### Table of band gap and effective hole mass, crystals of three elements

For 6 crystals of three elements, the band gap and effective hole mass were calculated in GPAW 26.7.0 with PBE. The results are tabulated here. Before these calculations, each structure was relaxed with PBE+D3(BJ).

<table>
<tr><th>crystal</th><th>structure</th><th>band gap (eV)</th><th>hole mass (mₑ)</th></tr>
<tr><td>PtSnS4</td><td>P-3m1</td><td>0.58</td><td>1.4</td></tr>
<tr><td>W4Te3Se5</td><td>P3m1</td><td>0.48</td><td>1.2</td></tr>
<tr><td>YBiO3</td><td>Pmm2</td><td>1.28</td><td>1.0</td></tr>
<tr><td>W2SeS3</td><td>Cm</td><td>0.87</td><td>0.7</td></tr>
<tr><td>WMoO4</td><td>Cm</td><td>0.80</td><td>0.5</td></tr>
<tr><td>Hf3Se2S4</td><td>Cm</td><td>0.58</td><td>0.3</td></tr>
</table>

No trend links the effective hole mass to the band gap among the listed crystals.